The elastic constant C13 and band gap given here for 9 crystals that contain rubidium were calculated, with r2SCAN as the method and the unnamed code as the code.

```
crystal               C13 (GPa)  band gap (eV)
RbMgBi (P4/nmm)              11            0.8
Rb2KTa2NbO9 (P3m1)           56            2.8
RbClO3 (R3m)                 15            5.7
Rb2KTaNb2O9 (P3m1)           47            2.8
RbSn2AsBr2 (P-6m2)           22            0.0
Rb2KNb3O9 (P3m1)             42            2.9
Rb2TaNbO6 (P4/mmm)           88            1.9
RbKBr2 (P4/mmm)               6            4.8
Rb3Cr2Cl9 (P6_3/mmc)          6            2.4
```

The largest band gap belongs to RbClO3, at 5.7 eV. The smallest belongs to RbSn2AsBr2, at 0.0 eV. In this table, the elastic constant C13 and the band gap show no clear relation.